Calculated density of states near the Fermi level, maximum shift of a host atom and defect formation energy of point defects in crystals that contain titanium

The table that follows reports the density of states near the Fermi level, maximum shift of a host atom and defect formation energy of 14 point defects in crystals that contain titanium, each calculated with PBE in the unnamed plane-wave code.

| crystal | crystal structure | defect | DOS within 0.4 eV of the Fermi level (states/eV per atom) | max. shift of a host atom (Å) | defect formation energy (eV) |
|---|---|---|---|---|---|
| Ti2Mo2CN | I-4m2 | Mo interstitial, cell of 31 atoms | 0.604 | 2.43 | 3.64 |
| TiCoSi | P-62m | Ti vacancy, cell of 26 atoms | 0.740 | 0.39 | 3.09 |
| TiNbSiGe | Cm | H interstitial, cell of 33 atoms | 0.493 | 0.22 | 0.77 |
| Zr3TiN4 | P4/mmm | Zr vacancy (site 2 of 2), +0.75% biaxial strain in the (001) plane, cell of 31 atoms | 0.310 | 0.20 | 3.16 |
| Ti3TaSi4 | Pmmm | Ti-on-Si antisite (site 2 of 2), cell of 32 atoms | 0.681 | 0.18 | 0.47 |
| Ti9WGe6 | Amm2 | W-on-Ti antisite (site 4 of 4), cell of 32 atoms | 0.823 | 0.12 | 1.50 |
| ZrTiN2 | R-3m | Ti vacancy, cell of 31 atoms | 0.343 | 0.11 | 3.48 |
| ZrTi5N6 | C2/m | N vacancy (next to 6 Ti), cell of 23 atoms | 0.429 | 0.08 | 2.47 |
| Ti2CoNiSi8 | Cmmm | Si interstitial, cell of 25 atoms | 0.329 | 0.08 | 0.03 |
| TiTaAl4 | Amm2 | H interstitial, cell of 37 atoms | 0.445 | 0.08 | 0.43 |
| Ti2N | P4_2/mnm | N interstitial, cell of 25 atoms | 0.482 | 0.07 | 2.58 |
| TiVCo2Si2 | Pmn2_1 | Ti-on-V antisite, cell of 24 atoms | 0.785 | 0.05 | −0.67 |
| TiTaMo4 | Amm2 | Mo-on-Ta antisite, cell of 36 atoms | 0.699 | 0.03 | 0.06 |
| TiW7 | P2/m | Ti-on-W antisite (site 2 of 4), cell of 32 atoms | 0.547 | 0.02 | 0.01 |

In general, the maximum shift of a host atom is larger where the defect formation energy is higher, although the trend is not strict. An exception is the Ti vacancy in ZrTiN2: its defect formation energy is higher than that of the H interstitial in TiNbSiGe (3.48 eV against 0.77 eV), yet its maximum shift of a host atom is smaller (0.11 Å against 0.22 Å).

All defects considered are neutral, with energies given for atoms exchanged with the pure elements.